## Volume per atom, effective electron mass, density and effective hole mass of crystals of three elements

The table below lists the volume per atom, effective electron mass, density and effective hole mass of 9 crystals of three elements, all calculated with r2SCAN in VASP 6.6.1.

| crystal | volume per atom (Å³) | electron mass (mₑ) | density (g/cm³) | hole mass (mₑ) |
|---|---|---|---|---|
| CsAlF4 (I-4m2) | 19.11 | 0.5 | 3.416 | 5.12 |
| V2Cd2O7 (C2/m) | 14.18 | 1.5 | 4.669 | 2.07 |
| Zr2TiO6 (P-3m1) | 10.43 | 2.0 | 5.774 | 0.73 |
| ZnSn3S4 (P3m1) | 30.59 | 0.9 | 3.730 | 0.48 |
| Al7Sb2P5 (R3m) | 22.84 | 0.3 | 3.050 | 0.28 |
| MgZn2N2 (P-3m1) | 10.88 | 0.1 | 5.590 | 0.28 |
| GaAl3As4 (P-43m) | 22.84 | 0.2 | 4.093 | 0.23 |
| Ga5As3P2 (Imm2) | 21.69 | 0.1 | 4.863 | 0.19 |
| GaIn2N3 (P3m1) | 14.23 | 0.1 | 6.638 | 0.17 |

The density is highest for GaIn2N3, at 6.638 g/cm³, and lowest for Al7Sb2P5, at 3.050 g/cm³. On the whole, a higher density goes along with a smaller volume per atom in this set. This does not hold for GaAl3As4 and CsAlF4: the density of GaAl3As4 is higher (4.093 g/cm³ compared with 3.416 g/cm³), but its volume per atom is larger, 22.84 Å³ against 19.11 Å³. Even with a larger volume per atom, GaAl3As4 is denser than CsAlF4, because the atoms in GaAl3As4 are heavier on average (56.29 u against 39.31 u). Density is mean atomic mass divided by volume per atom, so the mass difference is what decides it. A further case that does not fit is GaIn2N3 compared with MgZn2N2: even with the higher density of the two, 6.638 g/cm³ against 5.590 g/cm³, GaIn2N3 shows a larger volume per atom of 14.23 Å³, while MgZn2N2 sits at 10.88 Å³. Although GaIn2N3 has the larger volume per atom, it is the denser of the two because its atoms are heavier on average, 56.90 u against 36.62 u for MgZn2N2. Since density is mean atomic mass divided by volume per atom, that difference in mass accounts for it. Taking only the 3 crystals that contain aluminium, the average density is 3.520 g/cm³, compared with 5.211 g/cm³ for those that do not.